Calculated bulk modulus, Poisson's ratio and Debye temperature of crystals that contain erbium

Calculated with SevenNet-0 in SevenNet 0.13.0, the bulk modulus, Poisson's ratio and Debye temperature of 6 crystals that contain erbium are summarized in the following table.

```
crystal                bulk modulus (GPa)  Poisson's ratio  elastic Debye temperature (K)
ErAgSn (half-Heusler)               72.72           0.3838                            167
ErVC2 (R-3m)                       193.63           0.3094                            461
LiErAg2 (P4/mmm)                    52.47           0.3440                            187
ErZrHf2 (Pmm2)                      84.81           0.4484                            109
ErHgSn (half-Heusler)               61.70           0.4629                             78
ErTaC2 (R-3m)                      194.49           0.2800                            410
```

The Debye temperature ranges from 78 K for ErHgSn to 461 K for ErVC2. A higher Debye temperature mostly goes together with a lower Poisson's ratio. One departure from this trend involves ErVC2 and ErTaC2: although the Debye temperature of ErVC2 is higher (461 K versus 410 K), its Poisson's ratio, 0.3094, is higher than that of ErTaC2, 0.2800.